The table lists the maximum atomic spin moment and gap between filled and empty levels of 7 point defects in crystals that contain oxygen, calculated with r2SCANh in the unnamed plane-wave code. Prior to the calculations, each structure was relaxed using PBEsol.

```
crystal    crystal structure                             defect  max. spin moment of an atom (μB)  gap between filled and empty levels (eV)
CrBO3                   R-3c         Fe-doped, cell of 40 atoms                             4.016                                      2.75
ScTaPb2O6               Amm2         Cu-doped, cell of 40 atoms                             0.686                                      2.36
HfSiO4              I4_1/amd                             25% Re                             1.391                                      2.05
AlPO4                    I-4         Ge-doped, cell of 30 atoms                             0.189                                      1.63
Al3GaO6                   Cm         Pb-doped, cell of 30 atoms                             0.162                                      0.86
ZrTiO4                Pmc2_1  Ti interstitial, cell of 25 atoms                             0.665                                      0.82
MgZnO2                  R-3m          N-doped, cell of 28 atoms                             0.454                                      0.00
```

The largest maximum atomic spin moment in the table belongs to Fe-doped CrBO3 (4.016 μB), the smallest to Pb-doped Al3GaO6 (0.162 μB). Crystals with a larger maximum atomic spin moment tend to have a larger gap between filled and empty levels as well.

Compare the Ti interstitial in ZrTiO4 and Ge-doped AlPO4. The maximum atomic spin moment is larger for the Ti interstitial in ZrTiO4 (0.665 μB) than for Ge-doped AlPO4 (0.189 μB), while the gap between filled and empty levels is smaller for the Ti interstitial in ZrTiO4 (0.82 eV) than for Ge-doped AlPO4 (1.63 eV). Another case concerns N-doped MgZnO2 and Pb-doped Al3GaO6. The maximum atomic spin moment is larger for N-doped MgZnO2 (0.454 μB versus 0.162 μB), and yet the gap between filled and empty levels of N-doped MgZnO2 (0.00 eV) is smaller than that of Pb-doped Al3GaO6 (0.86 eV).